The table below gives the volume per atom, density and formation energy of 7 crystals that contain aluminium. All values were obtained from WC calculations carried out in SIESTA.

| crystal | structure | volume per atom (Å³) | density (g/cm³) | formation energy (eV/atom) |
|---|---|---|---|---|
| AlCu | P4/mmm | 13.64 | 5.510 | -0.06 |
| Al2Ga3InAs5N | Cm | 21.70 | 4.888 | -0.28 |
| Al3In2As4P | Imm2 | 24.74 | 4.304 | -0.37 |
| Al2In2AsP3 | Pmm2 | 23.69 | 3.956 | -0.37 |
| AlGa2N3 | P6_3mc | 11.22 | 5.144 | -1.07 |
| Sc4AlGa3N8 | Cm | 10.27 | 5.333 | -1.46 |
| Lu2ScAlO6 | R3 | 11.65 | 7.379 | -3.58 |

A larger volume per atom is, on the whole, accompanied by a lower density. This tendency is not without exceptions. AlCu has a larger volume per atom than AlGa2N3 (13.64 Å³ against 11.22 Å³), yet its density is higher (5.510 g/cm³ against 5.144 g/cm³). Although AlCu has the larger volume per atom, it is the denser of the two because its atoms are heavier on average, 45.26 u against 34.74 u for AlGa2N3.